Results for crystals that contain oxygen: density and mean nearest-neighbour distance

Below are 16 crystals that contain oxygen with their density and mean nearest-neighbour distance. The values come from calculations with SevenNet-0, run in SevenNet. The mean atomic mass was not calculated with the other values. It is taken from the formula.

| crystal | density (g/cm³) | mean atomic mass (u) | mean nearest-neighbour distance (Å) |
|---|---|---|---|
| SnSiO4 (C2/m) | 2.9 | 35.1 | 1.7038 |
| NaLiSc2O4 (C2/m) | 3.4 | 23.0 | 2.1778 |
| ScAl3O6 (R3) | 3.9 | 22.2 | 1.8981 |
| Ba2CdB6O12 (R-3) | 4.0 | 30.7 | 1.5441 |
| YPO4 (I4_1/amd) | 4.1 | 30.6 | 1.6856 |
| CaNi4O8 (R-3m) | 4.2 | 31.0 | 1.9370 |
| Ca2ZrSnO6 (I4/m) | 4.8 | 38.6 | 2.1538 |
| Sr2FeCuSO3 (P4/nmm) | 5.1 | 46.8 | 2.2135 |
| Zr2HfTiO8 (C222) | 5.3 | 44.7 | 2.0319 |
| Ga6BiPO14 (R3m) | 5.5 | 40.1 | 1.8260 |
| BaSrZr2O6 (Fm-3m) | 5.5 | 50.3 | 2.2885 |
| SrNbO3 (cubic perovskite) | 5.6 | 45.7 | 2.2137 |
| LaTiO3 (P3m1) | 5.9 | 47.0 | 2.1694 |
| MgCd3SiSnO8 (R3m) | 5.9 | 45.5 | 1.9405 |
| CoNiO2 (R-3m) | 6.2 | 37.4 | 1.8159 |
| Ba4ZrHfPb2O12 (P4/mmm) | 7.5 | 71.3 | 2.2980 |

Ba4ZrHfPb2O12 has the largest mean nearest-neighbour distance in the table, 2.2980 Å. Ba2CdB6O12 has the smallest mean nearest-neighbour distance, 1.5441 Å. The mean atomic mass and the mean nearest-neighbour distance tend to go together. A higher mean atomic mass usually comes with a larger mean nearest-neighbour distance. Compare Ga6BiPO14 and NaLiSc2O4. The mean atomic mass is higher for Ga6BiPO14 (40.1 u) than for NaLiSc2O4 (23.0 u). The mean nearest-neighbour distance is smaller for Ga6BiPO14 (1.8260 Å) than for NaLiSc2O4 (2.1778 Å). For mean atomic mass, Ba2CdB6O12 and CaNi4O8 are close, at 30.7 u and 31.0 u. For mean nearest-neighbour distance they are far apart, at 1.5441 Å and 1.9370 Å.

Such calculations leave open whether the crystals can be made. Some of them have not gone beyond paper.